## Selected films with (11-20) faces and their calculated surface energy and band gap

Listed below are 6 films with (11-20) faces together with their surface energy and band gap. These quantities were computed with PBE, and the calculations were run in Quantum ESPRESSO.

| crystal | crystal structure | film | surface energy (J/m²) | band gap (eV) |
|---|---|---|---|---|
| Al4InAs2P3(11-20) | R3m | 8.0 Å | 0.71 | 1.34 |
| MgSiO3(11-20) | R3c | 9.8 Å | 0.96 | 3.45 |
| VMoN2(11-20) | P-6m2 | 4.2 Å | 2.61 | 0.00 |
| NbP(11-20) | WC type | 10.0 Å | 2.33 | 0.00 |
| Pb5SeS4(11-20) | R-3m | 4.3 Å | 0.17 | 1.74 |
| ZrS(11-20) | WC type | 6.9 Å | 1.66 | 0.00 |

The values of the surface energy span the interval between 0.17 J/m², found for Pb5SeS4(11-20), and 2.61 J/m², found for VMoN2(11-20). The table shows a tendency for the band gap to decrease as the surface energy increases, such that crystals with a higher surface energy mostly have a smaller band gap. One deviation concerns MgSiO3(11-20) and Al4InAs2P3(11-20). The surface energy is higher for MgSiO3(11-20), at 0.96 J/m² against 0.71 J/m², but the band gap of MgSiO3(11-20), 3.45 eV, is larger than that of Al4InAs2P3(11-20), 1.34 eV.